# Calculated minimum direct gap and surface energy for films that contain oxygen

Calculated with HSE06 in the unnamed code: minimum direct gap and surface energy of 16 films that contain oxygen.

| crystal | crystal structure | film | minimum direct gap (eV) | surface energy (J/m²) |
|---|---|---|---|---|
| SiO2(101) | rutile | 9.0 Å | 6.10 | 2.0 |
| Ca2PtO4(100) | Pbam | 5.7 Å | 1.52 | 1.9 |
| Ca2SnO4(100) | Pbam | 11.5 Å | 3.14 | 1.6 |
| BeO(101) | P4_2/mnm | 4.6 Å | 6.92 | 1.6 |
| Li2O(311) | antifluorite | 13.8 Å | 4.20 | 1.6 |
| AlWO4(110) | C2/m | 14.5 Å | 2.00 | 1.5 |
| HfO2(101) | P4_2/nmc | 11.7 Å | 6.07 | 1.2 |
| Sr2TiO4(100) | I4/mmm | 9.7 Å | 3.72 | 1.1 |
| CaSnO3(10-11) | R-3 | 4.5 Å | 3.95 | 1.0 |
| AlCuO2(10-10) | P6_3/mmc | 7.4 Å | 3.76 | 1.0 |
| YVO4(101) | I4_1/a | 9.1 Å | 4.84 | 0.9 |
| TeO2(100) | P2_12_12_1 | 10.7 Å | 4.06 | 0.5 |
| CaMoO4(101) | I4_1/a | 14.2 Å | 5.23 | 0.5 |
| Ba2Cu2O3(100) | C2/m | 6.5 Å | 3.25 | 0.5 |
| GeO2(101) | P4_12_12 | 4.1 Å | 5.56 | 0.4 |
| BiVO4(100) | I4_1/amd | 3.7 Å | 4.71 | 0.3 |

Here the surface energy varies without a clear connection to the minimum direct gap. SiO2(101) has the highest surface energy in the table, 2.0 J/m². BiVO4(100) has the lowest, 0.3 J/m². With minimum direct gap values of 6.10 eV and 6.07 eV, SiO2(101) and HfO2(101) are almost alike. In surface energy they are not: 2.0 J/m² against 1.2 J/m².